Formation energies for crystals of four elements

Calculated formation energies for 11 crystals of four elements are given in the table. The calculations used PBE as implemented in CP2K 2026.2. The mean atomic mass follows from the formula alone and was not calculated.

| crystal | mean atomic mass (u) | formation energy (eV/atom) |
|---|---|---|
| ScInBN3 (P-3m1) | 35.43 | -0.0999 |
| TaNb2VN4 (R3m) | 59.22 | -1.0109 |
| BaSn2PbO6 (P4_2/mcm) | 67.79 | -1.6675 |
| GaIn3As2P2 (Pm) | 78.25 | -0.2479 |
| In4B2Sb3P3 (P3m1) | 78.26 | 0.1118 |
| AlGaIn4As6 (Cm) | 83.79 | -0.2698 |
| SrCaPt6O8 (Pm-3) | 89.14 | -1.0349 |
| In4SbAs2P (Pm) | 95.23 | -0.1988 |
| Cu2AuPdSn2 (Cmmm) | 111.32 | -0.1425 |
| Ta3NbAs3P (C2) | 111.44 | -0.6683 |
| Cd3Ni2Pt2Sn3 (Pm) | 120.09 | -0.1761 |

Comparing the mean atomic mass with the formation energy across the table, no consistent relation emerges. The 5 crystals that contain indium have a mean formation energy of -0.1409 eV/atom, against -0.7834 eV/atom for the others. At the upper end of the formation energy values is In4B2Sb3P3 with 0.1118 eV/atom. At the lower end is BaSn2PbO6 with -1.6675 eV/atom.